# Density of states near the Fermi level, surface energy and mean nearest-neighbour distance across films that contain rhodium

The table below lists density of states near the Fermi level, surface energy and mean nearest-neighbour distance for 11 films that contain rhodium. These are calculated values, obtained with PBE using the unnamed plane-wave code.

<table>
<tr><th>crystal</th><th>crystal structure</th><th>film</th><th>DOS within 0.2 eV of the Fermi level (states/eV per atom)</th><th>surface energy (J/m²)</th><th>mean nearest-neighbour distance (Å)</th></tr>
<tr><td>Co4Ni2Rh(11-20)</td><td>R3m</td><td>3.8 Å</td><td>1.44</td><td>2.3</td><td>2.3515</td></tr>
<tr><td>Co4NiRh2(100)</td><td>Imm2</td><td>6.5 Å</td><td>1.29</td><td>2.2</td><td>2.4352</td></tr>
<tr><td>CoRh(11-20)</td><td>WC type</td><td>5.3 Å</td><td>1.29</td><td>2.3</td><td>2.4695</td></tr>
<tr><td>Al2CoRh(110)</td><td>P4/mmm</td><td>4.2 Å</td><td>0.97</td><td>2.1</td><td>2.4728</td></tr>
<tr><td>Co2Pt3Rh(101)</td><td>P4/mmm</td><td>5.3 Å</td><td>1.44</td><td>1.9</td><td>2.4812</td></tr>
<tr><td>Al5Cu3Rh2(010)</td><td>Cm</td><td>8.2 Å</td><td>0.40</td><td>1.5</td><td>2.4847</td></tr>
<tr><td>Li2Ga4PtRh(10-10)</td><td>R-3m</td><td>3.8 Å</td><td>0.56</td><td>0.9</td><td>2.5441</td></tr>
<tr><td>AlRh(110)</td><td>CsCl type</td><td>12.7 Å</td><td>0.32</td><td>1.8</td><td>2.5527</td></tr>
<tr><td>Rh5Ir(100)</td><td>C2/m</td><td>13.3 Å</td><td>1.43</td><td>2.0</td><td>2.6787</td></tr>
<tr><td>PtRh(101)</td><td>P4/mmm</td><td>6.8 Å</td><td>2.23</td><td>1.8</td><td>2.7185</td></tr>
<tr><td>Pd2Rh(0001)</td><td>CdI2 type</td><td>20.2 Å</td><td>2.06</td><td>1.3</td><td>2.7325</td></tr>
</table>

Of all the entries, Pd2Rh(0001) comes out with the largest mean nearest-neighbour distance (2.7325 Å) and Co4Ni2Rh(11-20) with the smallest (2.3515 Å). If you compare mean nearest-neighbour distances and surface energies, the crystals with the larger mean nearest-neighbour distances mostly have the lower surface energies. Rh5Ir(100) goes against this. Its mean nearest-neighbour distance is larger than that of Al5Cu3Rh2(010) (2.6787 Å against 2.4847 Å), yet its surface energy is higher (2.0 J/m² against 1.5 J/m²). Li2Ga4PtRh(10-10) and PtRh(101) break the pattern as well. Although PtRh(101) has the larger mean nearest-neighbour distance (2.7185 Å, compared with 2.5441 Å for Li2Ga4PtRh(10-10)), its surface energy of 1.8 J/m² is higher than the 0.9 J/m² of Li2Ga4PtRh(10-10). With mean nearest-neighbour distances of 2.4728 Å and 2.4847 Å, Al2CoRh(110) and Al5Cu3Rh2(010) are very close in mean nearest-neighbour distance. Their surface energies, 2.1 J/m² and 1.5 J/m², are not.